Calculated volume per atom and density of crystals that contain niobium

Calculations with PBE in VASP provided the volume per atom and density of 16 crystals that contain niobium, which are presented in the following table. The column for mean atomic mass is derived from the chemical formulae rather than from the calculations.

```
crystal            volume per atom (Å³)  density (g/cm³)  mean atomic mass (u)
NbSn2Te3 (P-3m1)                   29.1              6.8                   119
Nb3Te4 (P6_3/m)                    26.4              7.1                   113
YNbSe4 (F-43m)                     22.1              6.2                    83
Nb2WSe5 (P3m1)                     22.0              7.2                    96
NaNb2 (fluorite)                   21.2              5.5                    70
HoNb2As3 (P6/mmm)                  20.5              7.8                    96
NbOs2Te3 (P-3m1)                   20.2             11.8                   143
NbWS4 (P4/mmm)                     17.6              6.4                    67
KNb3O (Pm-3m)                      17.4              6.4                    67
Nb8H (I-4m2)                       16.8              8.2                    83
Nb2H (Pn-3m)                       13.7              7.6                    62
ZrNb2N4 (Pm)                       12.3              6.4                    48
NbC7 (P-3m1)                       12.2              3.0                    22
ZrNb2B4 (Immm)                     11.0              6.9                    46
NbC4 (P-43m)                        9.3              5.0                    28
NbC2 (P6/mmm)                       9.1              7.2                    39
```

- Crystals with a higher mean atomic mass tend to have a larger volume per atom as well, although the trend is not without exceptions.
- An exception is NbOs2Te3. Its mean atomic mass (143 u) is higher than that of YNbSe4 (83 u), yet its volume per atom, 20.2 Å³, is smaller than the 22.1 Å³ of YNbSe4.
- The comparison of Nb8H with NbWS4 gives a further exception. With 83 u, the mean atomic mass of Nb8H is higher than the 67 u of NbWS4, whereas the volume per atom of Nb8H, at 16.8 Å³, is smaller than that of NbWS4, at 17.6 Å³.
- With a volume per atom of 29.1 Å³, NbSn2Te3 stands at the top of the set. NbC2 stands at the bottom, with 9.1 Å³.
- The mean volume per atom is 25.2 Å³ for the 3 entries that contain tellurium and 15.8 Å³ for all other entries.